### Data set: elastic constant C33 and Poisson's ratio of crystals that contain magnesium

The data set covers 17 crystals that contain magnesium. For each of them the elastic constant C33 and Poisson's ratio were calculated in MACE 0.3.16 with MACE-MPA-0, and the results are listed in the table.

```
crystal      structure  C33 (GPa)  Poisson's ratio
BaMg2Bi2         P-3m1         47            0.256
MgZnCd2Se4         I-4         57            0.333
KYMgN2           P-4m2         61            0.294
LiMg2InS4        I-42m         65            0.312
Mg2Cd4Se3S3       P3m1         76            0.351
MgCdTe2          P-3m1         81            0.370
Mg2Zn2CdSe5        R3m         87            0.327
MgZn5Se6          P3m1        102            0.310
MgTiPd2         P4/mmm        107            0.356
Li4MgRh2Pb         R3m        109            0.334
LaMgSi          I4_1md        112            0.267
Mg2Pd           P6_222        121            0.331
MgHgC2O6           R-3        121            0.373
Mg3Cu4O7           R3m        179            0.407
Mg3ZnO4           P3m1        200            0.327
Mg3AlGaO6          R3m        255            0.369
MgTiAl2O6       P4/mmm        368            0.252
```

Of all entries, Mg3Cu4O7 has the highest Poisson's ratio, at 0.407, while MgTiAl2O6 has the lowest Poisson's ratio, at 0.252. There is no evident connection between the elastic constant C33 and the Poisson's ratio of the crystals listed here.